Here we give the bulk modulus, transverse speed of sound and density of 17 crystals of three elements. The values come from PET-OMat-S calculations in UPET.

```
crystal    structure  bulk modulus (GPa)  transverse speed of sound (km/s)  density (g/cm³)
NaNbO3           R-3                74.5                             3.016              4.0
Cd3NiS4         Amm2                53.6                             1.877              4.6
Ga5As4P          R3m                62.7                             2.863              4.9
SiSn2Pb          R3m                37.2                             1.875              5.8
CaWO4         I4_1/a                73.4                             1.748              5.9
Cd4TeS3        Pm-3m                61.0                             2.200              6.1
EuSnN2          P3m1                83.1                             1.671              6.7
TaGaO4          C2/m               172.7                             3.057              6.8
FeCoB2        Pmn2_1               274.8                             4.406              7.2
NbMnSb2        P-3m1                87.2                             2.552              7.8
MnFe6Co       P4/mmm               163.7                             3.207              8.2
Ni3Ag2Sn2       C2/m                86.4                             1.478              8.5
TaAlGa2        I-4m2               133.0                             2.966              9.0
TaNiSi2       Pmn2_1               178.7                             2.384              9.2
VWN2            Pmm2               354.9                             4.203             11.4
Ta2NbMo3      P4/mmm               218.3                             2.185             12.2
W2SiGe          Pmmm               197.4                             2.129             12.7
```

The bulk modulus and the density tend to rise together. A higher bulk modulus usually comes with a higher density. Compare TaGaO4 and Ni3Ag2Sn2: bulk modulus 172.7 GPa and 86.4 GPa, density 6.8 g/cm³ and 8.5 g/cm³. Here the crystal with the higher bulk modulus has the lower density, against the trend. Of all crystals here, W2SiGe has the highest density. Its value is 12.7 g/cm³. The lowest density belongs to NaNbO3, with 4.0 g/cm³. Group the crystals that contain tungsten. There are 3 of them, with a mean density of 10.0 g/cm³. The others average 7.2 g/cm³.